For each of 9 crystals of space group P2_1/c, we calculated the Young's modulus, Debye temperature, longitudinal speed of sound and maximum zone-centre phonon frequency without LO shift with PET-OMat-S, using UPET 0.3.1, and the results are collected in the table below.

```
crystal,Young's modulus (GPa),elastic Debye temperature (K),longitudinal speed of sound (km/s),"max. phonon at Γ, no LO shift (cm⁻¹)"
ZrO2,214.42,552,7.279,719.1
TaFeO4,174.47,443,6.207,833.6
SrGa2As2,60.56,249,3.801,252.1
MgNiTe4,58.09,210,3.563,239.4
TaIrO4,260.23,453,5.954,796.9
CoAuTe4,52.10,171,3.198,192.1
CrSe2O6,50.84,315,3.960,963.7
TiNbS4,116.58,434,5.904,401.9
SrVAs2,24.55,159,3.333,339.1
```

The longitudinal speed of sound follows the maximum zone-centre phonon frequency without LO shift fairly well here. In most pairs of crystals, the one with the higher maximum zone-centre phonon frequency without LO shift also has the higher longitudinal speed of sound. One exception is worth pointing out: CrSe2O6 has a higher maximum zone-centre phonon frequency without LO shift than ZrO2 (963.7 cm⁻¹ against 719.1 cm⁻¹), but its longitudinal speed of sound is lower, 3.960 km/s compared with 7.279 km/s. The maximum zone-centre phonon frequency without LO shift ranges from 192.1 cm⁻¹ for CoAuTe4 up to 963.7 cm⁻¹ for CrSe2O6.